The Young's modulus and bulk modulus in this table rest on calculations with PBE+D3(BJ) in the unnamed plane-wave code and cover 17 crystals that contain bismuth.

```
crystal             Young's modulus (GPa)  bulk modulus (GPa)
YBiS2O (P4/nmm)                     83.29                  72
BiPTe2Se (R3m)                      70.55                  43
ScBiTe2Se (R3m)                     64.33                  41
BiSbSe3 (R3m)                       62.76                  40
NbIr2BiS8 (Pmn2_1)                  62.17                  47
BiSbTe3 (R3m)                       61.28                  39
BiSbS3 (R3m)                        60.55                  38
NaBiSe2 (R-3m)                      60.50                  40
Bi3SbS6 (R-3m)                      59.34                  37
Bi3Te2Se (P-3m1)                    59.17                  40
BiSbTe3 (P2_1/m)                    58.56                  37
Bi2Te2Se (R-3m)                     57.96                  38
Bi4Te5Se (R3m)                      57.51                  38
Bi4Te3S3 (P2/m)                     52.94                  35
LaBiI2O2 (P4mm)                     51.78                  33
BiF5 (I4/m)                         32.02                  18
BiAsF10 (P4/m)                      28.71                  17
```

No crystal here exceeds YBiS2O in Young's modulus (83.29 GPa), and none falls below BiAsF10 (28.71 GPa). The bulk modulus and the Young's modulus mostly rise together: a higher bulk modulus usually comes with a higher Young's modulus.

Against the trend, the Young's modulus of Bi3Te2Se is lower than that of BiSbS3, 59.17 GPa against 60.55 GPa, although its bulk modulus is higher, 40 GPa against 38 GPa. The Young's modulus neither rises nor falls all the way along BiSbS3 60.55 GPa, BiSbSe3 62.76 GPa, BiSbTe3 (R3m) 61.28 GPa, where a single element descends its group.

The calculations leave open whether all of these crystals can be made, and some of them exist only on paper.